The table below holds 12 crystals that contain sulfur. Its columns give the longitudinal speed of sound and shear modulus. The values come from calculations with rVV10 in the unnamed plane-wave code.

```
crystal,longitudinal speed of sound (km/s),shear modulus (GPa)
Hg3Sb2S2Cl8 (C2/m),2.9,10
Hg3BiSbS2Cl8 (Cm),2.9,10
NiSbS3 (C2/m),4.2,13
ZnPbS2 (P6_3mc),3.5,16
Sb4Te4SeS (P2/m),3.3,21
Ge2SeS (Pm),3.9,22
Ge4SeS3 (R3m),4.0,22
Zn2HgS3 (P1),3.7,23
PdS2 (Pbca),4.1,23
PbAs2Te2S2 (R-3m),3.5,23
GeS (R3m),4.3,24
GeS (rock salt),5.4,46
```

- The mean longitudinal speed of sound is 4.4 km/s for the 4 crystals that contain germanium. It is 3.5 km/s for the others.
- The shear modulus and the longitudinal speed of sound tend to go together. A higher shear modulus mostly comes with a higher longitudinal speed of sound.
- Compare PbAs2Te2S2 with NiSbS3. The shear modulus of PbAs2Te2S2 is higher, 23 GPa against 13 GPa. But the longitudinal speed of sound of PbAs2Te2S2 is lower, 3.5 km/s against 4.2 km/s.